### Numerical experiment: degree of spin polarisation near the Fermi level, density of states near the Fermi level and maximum atomic spin moment of crystals of space group Pmmm

For each of 11 crystals of space group Pmmm, the degree of spin polarisation near the Fermi level, density of states near the Fermi level and maximum atomic spin moment were calculated with PBEsol in VASP 6.6.1 and entered in the table below.

\begin{tabular}{lrrr}
\hline
crystal & degree of spin polarisation (\%) & DOS within 0.2 eV of the Fermi level (states/eV per atom) & max. spin moment of an atom (μB) \\
\hline
Al4CoNi2Ru & 4.82 & 0.371 & 0.22 \\
Mn2Ni5Pd & 8.30 & 1.087 & 3.21 \\
MnCoNiPd & 9.49 & 1.264 & 3.13 \\
Fe7Ni & 11.55 & 1.186 & 2.55 \\
Mn2Ni3Pt3 & 16.91 & 0.985 & 3.35 \\
MnCoNi5Cu & 17.18 & 1.086 & 2.90 \\
Mn2FeNi5 & 22.24 & 1.101 & 2.83 \\
Fe4Co4CO & 40.83 & 0.720 & 3.00 \\
Co5W & 43.62 & 1.171 & 1.51 \\
Fe2Ni5Pt & 58.16 & 0.811 & 2.90 \\
AlFeNiRh & 68.90 & 0.954 & 2.82 \\
\hline
\end{tabular}

No clear relation between the degree of spin polarisation near the Fermi level and the density of states near the Fermi level appears in this table. Averaged over the 5 crystals that contain manganese, the density of states near the Fermi level is 1.105 states/eV per atom, against 0.869 states/eV per atom for the others. No crystal in the table exceeds MnCoNiPd in density of states near the Fermi level (1.264 states/eV per atom), and none falls below Al4CoNi2Ru (0.371 states/eV per atom).